Computed surface energy and band gap for films that contain sodium

The table lists the surface energy and band gap of 8 films that contain sodium. All values were calculated with PBE in Quantum ESPRESSO.

| crystal | crystal structure | film | surface energy (J/m²) | band gap (eV) |
|---|---|---|---|---|
| NaNbS2(10-10) | P6_3/mmc | 11.8 Å | 1.2 | 0.0 |
| Na6PbO5(100) | I4mm | 3.9 Å | 0.9 | 0.0 |
| KNa2AuO2(001) | Pnnm | 5.9 Å | 0.6 | 0.9 |
| NaS(10-10) | P-62m | 11.1 Å | 0.4 | 0.3 |
| Na2BiSbO4(100) | C2 | 5.9 Å | 0.4 | 2.1 |
| Na2CdPb(110) | F-43m | 10.6 Å | 0.3 | 0.0 |
| Na2HgO2(110) | I4/mmm | 4.9 Å | 0.2 | 2.0 |
| NaAgO(110) | half-Heusler | 10.1 Å | 0.2 | 0.0 |

The surface energy does not tell us much about the band gap here.